# Table of volume per atom, density and formation energy for crystals of space group Cm that contain germanium

This table holds calculated values of the volume per atom, density and formation energy for 9 crystals of space group Cm that contain germanium. The calculations were done in CP2K at the PBE level. Unlike the other columns, the mean atomic mass needs no calculation of the crystal. The formula fixes it.

```
crystal     volume per atom (Å³)  mean atomic mass (u)  density (g/cm³)  formation energy (eV/atom)
GeSnTe2                     31.4                111.63              5.9                       -0.19
Si3Ge4Pb                    24.4                 72.75              4.9                        0.17
Si5Ge3                      21.6                 44.79              3.4                        0.03
Lu2SiGeO7                   13.4                 51.15              6.3                       -2.83
Si7Ge2Sn2C                  21.3                 49.27              3.8                        0.27
Si2Ge2PbC                   20.1                 70.11              5.8                        0.35
Y2HfGeO7                    15.4                 49.18              5.3                       -3.06
Si4Ge5Pb                    24.0                 68.27              4.7                        0.11
Ge5Pb3                      30.9                123.09              6.6                        0.23
```

Ge5Pb3 has the highest density of the table, 6.6 g/cm³. At the other end is Si5Ge3, with 3.4 g/cm³. Crystals with a higher mean atomic mass mostly have a higher density as well, although this is a tendency rather than a strict rule. Compare Si3Ge4Pb with Lu2SiGeO7. Although the mean atomic mass of Si3Ge4Pb (72.75 u) is higher than that of Lu2SiGeO7 (51.15 u), the density of Si3Ge4Pb (4.9 g/cm³) is lower than that of Lu2SiGeO7 (6.3 g/cm³). Comparing Si3Ge4Pb with Lu2SiGeO7, we find the heavier atoms in Si3Ge4Pb, but also the larger volume per atom: 24.4 Å³, compared with 13.4 Å³. The extra volume more than compensates, and that alone makes Si3Ge4Pb the less dense of the two. Although Si7Ge2Sn2C and Y2HfGeO7 share nearly the same mean atomic mass, 49.27 u and 49.18 u, they differ clearly in density, which is 3.8 g/cm³ for Si7Ge2Sn2C and 5.3 g/cm³ for Y2HfGeO7. For the 6 crystals that contain silicon, the mean density comes to 4.8 g/cm³. The remaining crystals average 5.9 g/cm³.